For 8 crystals that contain selenium, the mean nearest-neighbour distance and elastic constant C33 were calculated at the PET-OMat-S level in UPET 0.3.1. The results are tabulated below.

```json
[
  {"crystal": "HfSe2", "structure": "I-42d", "mean nearest-neighbour distance (Å)": 2.528, "C33 (GPa)": 17},
  {"crystal": "ZnCd7Se8", "structure": "P3m1", "mean nearest-neighbour distance (Å)": 2.648, "C33 (GPa)": 78},
  {"crystal": "Be3PbSe2S2", "structure": "R3m", "mean nearest-neighbour distance (Å)": 2.266, "C33 (GPa)": 105},
  {"crystal": "CdW6SnSe6", "structure": "P-6", "mean nearest-neighbour distance (Å)": 2.733, "C33 (GPa)": 245},
  {"crystal": "MgZn4Te2Se3", "structure": "R3m", "mean nearest-neighbour distance (Å)": 2.532, "C33 (GPa)": 85},
  {"crystal": "Mg2Hg4SeS5", "structure": "P3m1", "mean nearest-neighbour distance (Å)": 2.545, "C33 (GPa)": 80},
  {"crystal": "Hg3SeS2", "structure": "P3m1", "mean nearest-neighbour distance (Å)": 2.613, "C33 (GPa)": 80},
  {"crystal": "Hg5TeSeS3", "structure": "R3m", "mean nearest-neighbour distance (Å)": 2.637, "C33 (GPa)": 75}
]
```

The mean nearest-neighbour distance did not follow the elastic constant C33 in any evident way.